# Calculated ionisation energy and band gap of films that contain oxygen

This section collects the ionisation energy and band gap of 9 films that contain oxygen. Every value was obtained from SCAN calculations carried out in VASP. The geometries were taken from an earlier relaxation with PBE.

```
crystal	crystal structure	film	ionisation energy (eV)	band gap (eV)
Al2O3(0001)	R-3c	4.4 Å	5.884	3.95
KBiO3(11-20)	R-3c	6.0 Å	6.004	0.38
SiO2(0001)	P3_121	9.2 Å	8.744	4.13
TiSnO4(100)	Cmmm	10.0 Å	7.853	1.33
GeO2(100)	rutile	20.1 Å	8.716	2.02
NbVO5(010)	Cm	9.3 Å	7.105	2.03
KBrO3(11-20)	R3m	6.0 Å	7.122	5.08
GeSnO4(010)	Cmmm	13.3 Å	7.814	1.12
Ga2Ge2O7(001)	C2/c	9.3 Å	7.751	3.21
```

Neither a rising nor a falling tendency of the ionisation energy with the band gap can be made out in these data. Of the crystals listed, KBrO3(11-20) has the largest band gap (5.08 eV), while the smallest band gap belongs to KBiO3(11-20) (0.38 eV).